Calculations with LDA in GPAW were carried out for 14 crystals that contain oxygen, and the resulting band gaps are collected below. The crystal structures had been relaxed beforehand with HSE06. Mean atomic masses were determined from the formulae and are not outputs of the calculations.

| crystal | structure | band gap (eV) | mean atomic mass (u) |
|---|---|---|---|
| AlGaAg2O4 | P-3m1 | 1.067 | 47.1 |
| CdSnO3 | R-3 | 1.081 | 55.8 |
| Al3Si5N9O | Pbcm | 1.248 | 20.2 |
| Ag4WMoO8 | F-43m | 1.634 | 59.9 |
| Ba2HfTiO6 | P4/mmm | 1.798 | 59.7 |
| ZrTiO4 | Pmmm | 1.899 | 33.8 |
| ZrSnO4 | Pmmm | 1.907 | 45.7 |
| SnO2 | P6_222 | 1.922 | 50.2 |
| ZnMoO4 | P2/c | 2.096 | 37.6 |
| Y2CuAgO4 | P-6m2 | 2.211 | 51.7 |
| Y3Si5N9O | Pbcm | 2.373 | 30.5 |
| InBiO3 | Cm | 2.477 | 74.4 |
| HfGeN2O | Cc | 3.358 | 59.0 |
| Y3InO6 | R3 | 3.579 | 47.8 |

A clear connection between the mean atomic mass and the band gap is not apparent in these data.

Band gaps from LDA usually fall below the measured values.